The table below holds 11 crystals that contain gallium. Its columns give the volume per atom and density. The values come from calculations with PET-OMat-S in UPET 0.3.1. The column for mean atomic mass comes from the chemical formula alone.

```
crystal       structure  mean atomic mass (u)  volume per atom (Å³)  density (g/cm³)
GaInSbAs           P3m1                    95                 29.85              5.3
Ga2In3AsP4         Imm2                    68                 24.72              4.6
Ga2Pt3Sb2          C2/m                   138                 20.45             11.2
SrGaGeH            P3m1                    58                 19.57              4.9
Al2Ga2B3As7       I-4m2                    54                 19.21              4.6
Sr2AlGaSi2H2         Pm                    41                 19.01              3.6
Sc2ZnGa         Heusler                    56                 18.79              5.0
MgGa2C2           P-6m2                    38                 13.87              4.5
AlGaIn2N4          Fmm2                    48                 13.46              5.9
Al3GaCo4          Im-3m                    48                 11.67              6.9
Al2GaN3            C222                    28                 11.01              4.2
```

Crystals with a larger volume per atom mostly have a higher mean atomic mass as well. This is a tendency, not a strict rule. Compare MgGa2C2 with Al3GaCo4. The volume per atom of MgGa2C2 is larger, 13.87 Å³ against 11.67 Å³. But the mean atomic mass of MgGa2C2 is lower, 38 u against 48 u.